# Calculated change in volume per atom, maximum gap near the Fermi level and distance to the site's neighbours: point defects in crystals that contain tungsten

Each row is one of 6 point defects in crystals that contain tungsten, with its change in volume per atom, maximum gap near the Fermi level and distance to the site's neighbours as calculated with r2SCAN+D3(BJ) in the unnamed code.

| crystal | crystal structure | defect | change in volume (%) | max. gap near the Fermi level (eV) | mean distance to neighbours (Å) |
|---|---|---|---|---|---|
| W2SeS3 | P-3m1 | 4.17% As | -0.03 | 0.5 | 2.526 |
| W2Se3S | P3m1 | V-doped, cell of 24 atoms | -0.76 | 0.8 | 2.425 |
| WSe2 | P6_3/mmc | Ir-doped, cell of 24 atoms | 0.54 | 0.2 | 2.565 |
| WMo3Se3S5 | Pm | V-doped, cell of 24 atoms | -0.95 | 0.7 | 2.379 |
| WMoS4 | Cm | Se-doped, cell of 36 atoms | 0.69 | 1.0 | 2.524 |
| WS2 | R3m | 12.5% Sb | 3.55 | 1.0 | 2.746 |

Most of the time, the crystal with the larger distance to the site's neighbours is also the one with the larger change in volume per atom. Take W2SeS3 with 4.17% As and Se-doped WMoS4, though. The distance to the site's neighbours of W2SeS3 with 4.17% As is larger, 2.526 Å to 2.524 Å, but its change in volume per atom, at -0.03 %, is smaller than the 0.69 % of Se-doped WMoS4. Nothing in the table has a distance to the site's neighbours above that of WS2 with 12.5% Sb, 2.746 Å, or below that of V-doped WMo3Se3S5, 2.379 Å.